# Table of maximum atomic spin moments for crystals of space group Pm

For 10 crystals of space group Pm we computed the maximum atomic spin moments with PBE in GPAW 26.7.0, and the results are collected in the table. We did not relax the structures with the same method. They had been relaxed with PBEsol before these calculations. Unlike the other columns, the mean atomic mass needs no calculation. It follows from the formula.

| crystal | max. spin moment of an atom (μB) | mean atomic mass (u) |
|---|---|---|
| CoNiRhRu | 1.8 | 80 |
| NiPt2RuSi4 | 0.0 | 83 |
| CoPd4PtSi3 | 0.9 | 85 |
| Co6NiRu | 1.7 | 64 |
| Co6NiRh | 1.8 | 64 |
| Fe3CoB4 | 1.2 | 34 |
| VCo8Si2Ge | 0.5 | 54 |
| LaYCo4Cu4As4 | 0.8 | 73 |
| VMnAs2Br2 | 2.9 | 69 |
| VNi2Pd3Si2Ge | 1.0 | 68 |

- The maximum atomic spin moment spans the range from 0.0 μB for NiPt2RuSi4 to 2.9 μB for VMnAs2Br2.
- The maximum atomic spin moment does not follow the mean atomic mass in any clear way across these crystals.
- For VMnAs2Br2 the mean atomic mass is 69 u, for VNi2Pd3Si2Ge it is 68 u, almost the same. Their maximum atomic spin moment, on the other hand, is 2.9 μB and 1.0 μB.
- The mean maximum atomic spin moment is 0.6 μB among the 4 crystals that contain silicon and 1.7 μB among the rest.